# Density and band gap across crystals of space group I-4m2 that contain sulfur

I ran PBEsol calculations in SIESTA 5.4.2 on 11 crystals of space group I-4m2 that contain sulfur, and the table below collects their density and band gap. The column for mean atomic mass is derived from each formula, not computed.

| crystal | mean atomic mass (u) | density (g/cm³) | band gap (eV) |
|---|---|---|---|
| Hg5SeS4 | 121.02 | 7.6 | 0.000 |
| In4Te2SeS | 103.19 | 6.4 | 0.000 |
| GeBi2S4 | 88.40 | 6.0 | 0.000 |
| Cd2HgS3 | 86.93 | 5.7 | 0.609 |
| GeBiSbS4 | 75.94 | 5.3 | 0.000 |
| GaGeBiS4 | 68.51 | 5.3 | 0.000 |
| Cd3TeS2 | 88.16 | 5.2 | 0.604 |
| Cd5SeS4 | 76.93 | 5.0 | 1.004 |
| Zn5SeS4 | 53.41 | 4.4 | 1.985 |
| Mg2Cd3TeS4 | 64.17 | 4.1 | 0.934 |
| Mg5Te2S3 | 47.29 | 2.9 | 2.079 |

As a rule, the density is lower where the band gap is larger, with some exceptions. I note an exception in Cd2HgS3 and GeBiSbS4. The band gap is 0.609 eV for Cd2HgS3 and 0.000 eV for GeBiSbS4, and the density is 5.7 g/cm³ and 5.3 g/cm³, so the density of Cd2HgS3 is higher. The crystals that contain germanium, 3 in number, average 0.000 eV in band gap, while the rest average 0.902 eV.

As is usual for PBEsol, the calculated band gaps are likely smaller than measured values.